Below are the Debye temperature, estimated Vickers hardness and longitudinal speed of sound of 9 crystals that contain silicon. All values come from PET-OMat-S calculations run in UPET 0.3.1.

| crystal | elastic Debye temperature (K) | estimated Vickers hardness (GPa) | longitudinal speed of sound (km/s) |
|---|---|---|---|
| SiC3 (Imm2) | 1329.0 | 33 | 12.909 |
| Si3C (Imm2) | 722.4 | 12 | 9.255 |
| Si3GeSnC3 (P3m1) | 525.8 | 10 | 6.914 |
| Si7Ge4C3 (R3m) | 482.4 | 8 | 6.588 |
| Si7Ge5 (Cm) | 456.1 | 8 | 6.355 |
| SiGe5C2 (P-42m) | 438.4 | 9 | 5.911 |
| Si8GeSn2C (Cm) | 400.2 | 6 | 5.944 |
| Si3Ge2Sn (P3m1) | 372.7 | 6 | 5.451 |
| SiGe8SnC2 (Cm) | 365.4 | 7 | 5.086 |

SiC3 has the highest longitudinal speed of sound, 12.909 km/s, while SiGe8SnC2 has the lowest, 5.086 km/s. The longitudinal speed of sound and the Debye temperature tend to rise together: a higher longitudinal speed of sound usually goes with a higher Debye temperature. The tendency does not hold for Si8GeSn2C and SiGe5C2. Although the longitudinal speed of sound of Si8GeSn2C, 5.944 km/s, is higher than that of SiGe5C2, 5.911 km/s, its Debye temperature of 400.2 K is lower than the 438.4 K of SiGe5C2. Averaged over the 4 crystals that contain tin, the longitudinal speed of sound is 5.849 km/s. For the rest it is 8.204 km/s.